**Comparing minimum direct gaps across crystals that contain antimony**

In this section we compare 10 crystals that contain antimony. With WC in FLEUR, we calculate their minimum direct gaps, which the table lists. Before these calculations, we relax the crystal structures with PBEsol. We do not calculate the mean atomic mass. We take it from the formula of each crystal.

| crystal | structure | minimum direct gap (eV) | mean atomic mass (u) |
|---|---|---|---|
| LuNiSb | half-Heusler | 1.219 | 118.47 |
| AlGa2Sb3 | I-4m2 | 0.321 | 88.62 |
| BaMg2Sb2 | P-3m1 | 1.548 | 85.89 |
| GaAlSb2 | P-4m2 | 0.488 | 85.06 |
| Al3Sb2As | P3m1 | 0.377 | 66.56 |
| Al2GaSbAs2 | I-4m2 | 0.848 | 65.88 |
| Al2SbAs | R3m | 0.398 | 62.66 |
| AlGaSbP | Pmm2 | 0.311 | 62.36 |
| PbSbAsO6 | P312 | 2.361 | 55.54 |
| SbO2 | C2/c | 2.345 | 51.25 |

For this set of crystals, knowing the mean atomic mass tells us little about the minimum direct gap. The mean atomic mass is almost the same for BaMg2Sb2 (85.89 u) and GaAlSb2 (85.06 u). Their minimum direct gaps, 1.548 eV and 0.488 eV, are clearly different.

For the minimum direct gap, we find a mean of 0.457 eV among the 6 crystals that contain aluminium and a mean of 1.868 eV among the others. The largest minimum direct gap we find is that of PbSbAsO6, 2.361 eV, and the smallest minimum direct gap is that of AlGaSbP, 0.311 eV.